Here we compare 10 crystals of three elements. We calculate their effective hole masses with LDA, using SIESTA. The calculations start from crystal structures that PBEsol has already relaxed. We obtain the mean atomic mass from the formula alone, not from the calculations.

| crystal | structure | mean atomic mass (u) | hole mass (mₑ) |
|---|---|---|---|
| Al2SbAs | Ima2 | 62.7 | 0.187 |
| GaInP2 | P3m1 | 61.6 | 0.175 |
| Ga3In2P5 | R3m | 59.4 | 0.194 |
| Zn5Se2S3 | R3m | 58.1 | 0.358 |
| CdSnO3 | R-3 | 55.8 | 2.447 |
| GeSn3O8 | Pmmm | 46.4 | 1.531 |
| Mg2SnO3 | P-3m1 | 35.9 | 1.066 |
| ZrTiO4 | Cm | 33.8 | 1.662 |
| Si3Ge3N8 | Pm | 29.6 | 1.224 |
| MgSiO3 | C2/m | 20.1 | 2.598 |

The effective hole mass is largest for MgSiO3 and smallest for GaInP2: 2.598 mₑ against 0.175 mₑ. Crystals with a higher mean atomic mass mostly have a smaller effective hole mass. Compare CdSnO3 and Si3Ge3N8. The mean atomic mass of CdSnO3 is higher, 55.8 u against 29.6 u, but its effective hole mass is larger: 2.447 mₑ against 1.224 mₑ.